# Calculated surface energy, electron affinity, ionisation energy and band gap for films that contain magnesium

The surface energy, electron affinity, ionisation energy and band gap of 12 films that contain magnesium were calculated with PBEsol, using VASP, and are given in the table.

| crystal | crystal structure | film | surface energy (J/m²) | electron affinity (eV) | ionisation energy (eV) | band gap (eV) |
|---|---|---|---|---|---|---|
| LiMgN(001) | Pnma | 10.0 Å | 1.9 | 2.485 | 2.914 | 0.4 |
| Mg2Si(111) | antifluorite | 3.7 Å | 0.7 | 2.825 | 3.580 | 0.8 |
| MgGeN2(100) | Pna2_1 | 13.8 Å | 1.8 | 3.463 | 4.894 | 1.4 |
| Mg2AsI(11-20) | R3m | 6.6 Å | 0.4 | 3.572 | 4.926 | 1.4 |
| MgSnAs2(110) | I-42d | 8.6 Å | 0.6 | 4.362 | 5.176 | 0.8 |
| MgZr2O5(001) | Cmcm | 5.2 Å | 1.7 | 1.974 | 5.475 | 3.5 |
| Mg2TeS(11-20) | P3m1 | 8.6 Å | 0.3 | 3.303 | 5.811 | 2.5 |
| MgHg2S3(11-20) | P3m1 | 8.2 Å | 0.3 | 4.543 | 5.871 | 1.3 |
| Mg4TeSe3(010) | Cm | 6.5 Å | 0.4 | 3.298 | 5.945 | 2.6 |
| Mg5Se2S3(010) | Cm | 4.1 Å | 0.5 | 3.283 | 6.610 | 3.3 |
| MgCdF4(100) | Cmmm | 3.5 Å | 0.8 | 4.018 | 6.974 | 3.0 |
| MgF2(001) | Pa-3 | 9.9 Å | 0.9 | 2.683 | 8.256 | 5.6 |

MgF2(001) has the highest ionisation energy at 8.256 eV. LiMgN(001) has the lowest ionisation energy at 2.914 eV. On the whole, band gap follows ionisation energy: the higher the ionisation energy, the larger the band gap, with exceptions. One exception: the ionisation energy of Mg4TeSe3(010) is higher than that of MgZr2O5(001), 5.945 eV against 5.475 eV, yet its band gap, 2.6 eV, is smaller than 3.5 eV. Likewise, MgSnAs2(110) has a higher ionisation energy than MgGeN2(100) (5.176 eV vs. 4.894 eV) but a smaller band gap (0.8 eV vs. 1.4 eV).